For 8 crystals that contain oxygen, the minimum direct gap, mean nearest-neighbour distance and effective hole mass were calculated with PBE, using GPAW, and are collected in the following table.

\begin{tabular}{lrrr}
\hline
crystal & minimum direct gap (eV) & mean nearest-neighbour distance (Å) & hole mass (mₑ) \\
\hline
SiCO4 (C222\_1) & 6.31 & 1.4339 & 2.0 \\
Zr3GeO8 (I-42m) & 4.16 & 1.9621 & 2.0 \\
La3NbO7 (Cmcm) & 3.10 & 2.1682 & 2.2 \\
Sr2TiSnO6 (Fm-3m) & 3.09 & 2.1509 & 1.1 \\
Ti2Ge3SnO9 (P4/mmm) & 2.11 & 2.0980 & 1.4 \\
CsCa4AsO3 (P-6m2) & 1.84 & 2.4165 & 2.0 \\
NaNbBi2O6 (P4mm) & 1.83 & 2.1624 & 1.1 \\
Ba3CdP2O (P4/mmm) & 0.59 & 2.5869 & 0.3 \\
\hline
\end{tabular}

A tendency can be seen for the effective hole mass to be larger where the minimum direct gap is larger. Against this tendency, SiCO4 has a larger minimum direct gap than La3NbO7 (6.31 eV against 3.10 eV) and still a smaller effective hole mass (2.0 mₑ against 2.2 mₑ). CsCa4AsO3 and NaNbBi2O6 have nearly the same minimum direct gap (1.84 eV and 1.83 eV), but clearly different effective hole masses: 2.0 mₑ and 1.1 mₑ. The largest effective hole mass in the table is found for La3NbO7 (2.2 mₑ), and the smallest for Ba3CdP2O (0.3 mₑ).